Here are the calculated densities of states near the Fermi level for 11 crystals of space group P4/mmm, obtained with LAK in VASP. The geometries come from a prior relaxation with PBEsol. Unlike the other columns, the mean atomic mass follows directly from the formula.

| crystal | DOS within 0.2 eV of the Fermi level (states/eV per atom) | mean atomic mass (u) |
|---|---|---|
| MnNi6Pt | 0.878 | 75 |
| Co2NiCu | 0.789 | 60 |
| Y2InPdSi4 | 0.418 | 64 |
| HgCdTe2 | 0.393 | 142 |
| HfTiN2 | 0.385 | 64 |
| Fe3Co | 0.303 | 57 |
| ZrHfN2 | 0.299 | 74 |
| SrFeO2 | 0.267 | 44 |
| Al4Cu3Pt | 0.248 | 62 |
| ZrCdSeO2 | 0.152 | 63 |
| TaFePb2O6 | 0.047 | 75 |

The density of states near the Fermi level ranges from 0.047 states/eV per atom for TaFePb2O6 to 0.878 states/eV per atom for MnNi6Pt. The density of states near the Fermi level does not follow the mean atomic mass in any clear way in this set.

With mean atomic masses of 75 u and 74 u, MnNi6Pt and ZrHfN2 are close in mean atomic mass, yet their densities of states near the Fermi level of 0.878 states/eV per atom and 0.299 states/eV per atom are not. The 3 crystals that contain oxygen have a mean density of states near the Fermi level of 0.155 states/eV per atom. For the others the mean is 0.464 states/eV per atom. These results say nothing about whether every crystal here can be made, and some exist only on paper.